**Table of shear modulus, elastic constant C13, elastic constant C12 and maximum zone-centre phonon frequency without LO shift for crystals of space group P-3m1**

Below are 13 crystals of space group P-3m1. We calculated their shear modulus, elastic constant C13, elastic constant C12 and maximum zone-centre phonon frequency without LO shift with PET-OMat-S, using UPET 0.3.1.

| crystal | shear modulus (GPa) | C13 (GPa) | C12 (GPa) | max. phonon at Γ, no LO shift (cm⁻¹) |
|---|---|---|---|---|
| TaMoN2 | 205 | 226.79 | 214.4 | 550 |
| TiNb2CN2 | 137 | 194.59 | 163.8 | 618 |
| PtRu4 | 111 | 166.57 | 179.1 | 261 |
| Hf3CN2 | 157 | 151.84 | 133.5 | 605 |
| Co2RuSi6 | 53 | 131.99 | 103.9 | 356 |
| MnCo2RuSi2 | 95 | 128.94 | 152.7 | 342 |
| Ti2Nb4C3 | 61 | 91.80 | 106.7 | 614 |
| Hf2V | 41 | 86.25 | 72.2 | 294 |
| Lu2MgC2 | 46 | 74.42 | 87.2 | 446 |
| In3Co2Ni | 40 | 71.96 | 87.5 | 186 |
| CoCuSn2 | 35 | 64.55 | 89.2 | 229 |
| AuRhSn2 | 35 | 57.89 | 74.3 | 191 |
| TiPdTe4 | 12 | 24.99 | 29.0 | 242 |

Crystals with a higher maximum zone-centre phonon frequency without LO shift tend to have a higher shear modulus as well. The trend is not strict. For Lu2MgC2 the maximum zone-centre phonon frequency without LO shift is 446 cm⁻¹, for PtRu4 it is 261 cm⁻¹. So Lu2MgC2 has the higher maximum zone-centre phonon frequency without LO shift. But the shear modulus of Lu2MgC2 (46 GPa) is lower than that of PtRu4 (111 GPa). In3Co2Ni has the lowest maximum zone-centre phonon frequency without LO shift of all entries. TiNb2CN2 has the highest maximum zone-centre phonon frequency without LO shift.